## Formation energy and mean nearest-neighbour distance computed for crystals that contain vanadium

What follows is a table of formation energy and mean nearest-neighbour distance for 9 crystals that contain vanadium, computed with LDA in VASP. Unlike the other columns, the mean atomic mass is simply worked out from the formula and is not a computed result.

| crystal | structure | formation energy (eV/atom) | mean nearest-neighbour distance (Å) | mean atomic mass (u) |
|---|---|---|---|---|
| Ta3VCN3 | P3m1 | -1.2200 | 2.159 | 81 |
| TiVC2 | P-6m2 | -0.4800 | 2.011 | 31 |
| VMoP2 | P3m1 | -0.8380 | 2.378 | 52 |
| ZrV2W3 | Cmmm | 0.0192 | 2.592 | 124 |
| V2WMoO8 | Cmmm | -2.5632 | 1.911 | 42 |
| TiVMoN3 | P3m1 | -1.3982 | 2.057 | 39 |
| RbVNiO6 | Imma | -1.5621 | 1.930 | 32 |
| Hf2NbVO8 | Cmm2 | -3.3752 | 1.982 | 52 |
| V3Pd | Pm-3n | -0.1539 | 2.424 | 65 |

There is a tendency for a higher formation energy to go with a larger mean nearest-neighbour distance. It is a tendency, not a strict rule. An example that does not fit is TiVC2, whose formation energy of -0.4800 eV/atom is higher than the -1.2200 eV/atom of Ta3VCN3, while its mean nearest-neighbour distance, at 2.011 Å, is smaller than the 2.159 Å of Ta3VCN3. ZrV2W3 has the highest formation energy in the table, at 0.0192 eV/atom. The lowest formation energy belongs to Hf2NbVO8, at -3.3752 eV/atom.